Calculated lattice parameter a, formation energy and density of crystals of space group I4_1/a

The table below lists the lattice parameter a, formation energy and density of 8 crystals of space group I4_1/a, all calculated with r2SCAN+D3(BJ) in the unnamed code.

| crystal | a (Å) | formation energy (eV/atom) | density (g/cm³) |
|---|---|---|---|
| SiGeO4 | 4.1273 | −2.232 | 4.165 |
| SiGeS4 | 4.8285 | −0.620 | 2.948 |
| ScVO4 | 4.8387 | −3.144 | 4.292 |
| YVO4 | 5.0145 | −3.298 | 4.826 |
| LuNbO4 | 5.1195 | −3.454 | 7.813 |
| LuSbO4 | 5.1344 | −2.595 | 8.342 |
| LuBiO4 | 5.2485 | −2.228 | 9.855 |
| BaWS4 | 6.4732 | −1.301 | 4.412 |

The density is highest for LuBiO4 (9.855 g/cm³) and lowest for SiGeS4 (2.948 g/cm³). On the whole, the density is higher in crystals whose lattice parameter a is larger, although not in every case. The tendency breaks down for BaWS4 and LuNbO4: BaWS4 has the larger lattice parameter a of the two (6.4732 Å against 5.1195 Å), yet its density (4.412 g/cm³) is lower than that of LuNbO4 (7.813 g/cm³).